**A table of maximum atomic spin moment and gap between filled and empty levels for hydrogen interstitials**

Using PBE in GPAW, we calculated the maximum atomic spin moment and gap between filled and empty levels of 11 hydrogen interstitials, and the results are listed below. Before these calculations, the crystal structures were relaxed with PBEsol.

```
crystal    crystal structure                                                                     defect  max. spin moment of an atom (μB)  gap between filled and empty levels (eV)
LiC                     Immm  H interstitial, −1.2% biaxial strain in the (001) plane, cell of 33 atoms                             0.135                                     0.142
Al2O3                   R-3c                                           H interstitial, cell of 41 atoms                             0.239                                     1.984
MgH4C4O4                  C2                                           H interstitial, cell of 27 atoms                             0.234                                     0.957
Y2TeO6                   R-3                                           H interstitial, cell of 37 atoms                             0.218                                     0.251
ScAl2GaN4                 Pm    H interstitial, +3% biaxial strain in the (010) plane, cell of 33 atoms                             0.282                                     0.000
C                   P6_3/mmc                                           H interstitial, cell of 49 atoms                             0.203                                     0.745
Hf3TiO8                I-42m                                           H interstitial, cell of 25 atoms                             0.473                                     0.000
SiO2                      P1                                           H interstitial, cell of 25 atoms                             0.263                                     4.739
KNa4Cl5                 Immm                                           H interstitial, cell of 31 atoms                             0.226                                     2.092
WMoPb2O8                 I-4                                           H interstitial, cell of 25 atoms                             0.741                                     0.432
TlBr               rock salt                                           H interstitial, cell of 33 atoms                             0.117                                     0.190
```

Knowing the maximum atomic spin moment of a crystal in this set tells you little about its gap between filled and empty levels. For maximum atomic spin moment, the extremes are the H interstitial in WMoPb2O8 (0.741 μB), with the largest value, and the H interstitial in TlBr (0.117 μB), with the smallest value. Of the crystals listed, 6 contain oxygen. Their mean maximum atomic spin moment is 0.361 μB, while the others have a mean of 0.193 μB.